## Calculated values of transverse speed of sound, elastic constant C12 and density: crystals of three elements

This entry collects transverse speed of sound, elastic constant C12 and density for 18 crystals of three elements. The values come from PET-OMat-S calculations carried out in UPET. The mean atomic mass is not a calculated result but follows directly from the formula.

```
crystal      structure  transverse speed of sound (km/s)  mean atomic mass (u)  C12 (GPa)  density (g/cm³)
HfSiS           P4/nmm                             3.438                  79.5         76             7.90
Ca4As2O         I4/mmm                             3.502                  46.6         24             3.36
Sc4Al3Ru         Im-3m                             3.779                  45.2         75             4.07
Co3RuSi8         Pm-3m                             3.574                  41.9        143             5.12
TaNbW2           F-43m                             2.092                 160.4        183            15.61
VCo2Pb         Heusler                             1.768                  94.0        133            10.81
Al2CuRh        Heusler                             2.739                  55.1        138             6.80
B6PN5               R3                             9.406                  13.8        132             3.33
CoNiSn2         P4/mmm                             0.933                  88.8         91             9.24
AlInS3             R3c                             2.956                  47.6         66             3.97
TaNi6Si4         P-6m2                             3.021                  58.7        146             8.13
LiInTe2            R3m                             0.858                  94.2         25             4.60
Co2NiPt           P3m1                             2.698                  92.9        152            12.50
NbInPt    half-Heusler                             2.313                 134.3        114            10.78
TiAl2Cu            R3m                             2.905                  41.3         98             4.48
CaMgSn2         P4/mmm                             1.952                  75.5         27             4.84
Ga5InAs6          P3m1                             2.587                  76.1         33             5.10
Al6AsP5           P3m1                             4.212                  32.6         55             2.54
```

The mean atomic mass and the transverse speed of sound tend to move in opposite directions across the table. HfSiS and Al2CuRh run against this trend. The transverse speed of sound of HfSiS is higher (3.438 km/s versus 2.739 km/s), while its mean atomic mass is higher (79.5 u versus 55.1 u). Of the crystals listed, B6PN5 has the highest transverse speed of sound (9.406 km/s) and LiInTe2 the lowest (0.858 km/s).